For 13 crystals that contain platinum, the maximum zone-centre phonon frequency without LO shift and density were obtained from PET-OMAD-S calculations in UPET and are collected in the following table. The mean atomic mass is included for reference and is derived from the chemical formula rather than from the calculations.

| crystal | structure | max. phonon at Γ, no LO shift (cm⁻¹) | mean atomic mass (u) | density (g/cm³) |
|---|---|---|---|---|
| PtMo | P4/mmm | 186 | 145.52 | 16.270 |
| VPt | Pmma | 265 | 123.01 | 14.844 |
| Pd2PtBi3 | R-3c | 179 | 172.48 | 12.882 |
| PtIrSi2 | Pmc2_1 | 438 | 110.87 | 12.712 |
| CuPtMo6 | Pm-3 | 258 | 104.29 | 11.704 |
| Pt2TeS | P2_1/m | 331 | 137.46 | 11.283 |
| Pt3Sn7 | Im-3m | 201 | 141.62 | 10.667 |
| Pd2Pt2Si3Ge | Pm | 386 | 94.99 | 10.492 |
| Co2PtSnO4 | C2/m | 622 | 61.96 | 9.561 |
| Al3CuPtIr | Pmmm | 391 | 88.63 | 9.181 |
| PtH4 | I4_1md | 2254 | 39.82 | 8.367 |
| Ti3PtGe4 | Pm | 309 | 78.65 | 8.265 |
| Pt2Sn2SeS7 | Cm | 328 | 77.58 | 5.810 |

On the whole, crystals with a higher maximum zone-centre phonon frequency without LO shift are found to have a lower mean atomic mass. This tendency does not hold for PtIrSi2 and Ti3PtGe4. Although PtIrSi2 has the higher maximum zone-centre phonon frequency without LO shift of the two (438 cm⁻¹ against 309 cm⁻¹), its mean atomic mass, 110.87 u, is higher than that of Ti3PtGe4, 78.65 u. Although Pt2TeS and Pt2Sn2SeS7 have nearly equal values of the maximum zone-centre phonon frequency without LO shift, 331 cm⁻¹ and 328 cm⁻¹, the mean atomic mass is 137.46 u for Pt2TeS and 77.58 u for Pt2Sn2SeS7. Among the crystals considered, PtH4 has the highest maximum zone-centre phonon frequency without LO shift, at 2254 cm⁻¹, while the lowest maximum zone-centre phonon frequency without LO shift, 179 cm⁻¹, is obtained for Pd2PtBi3.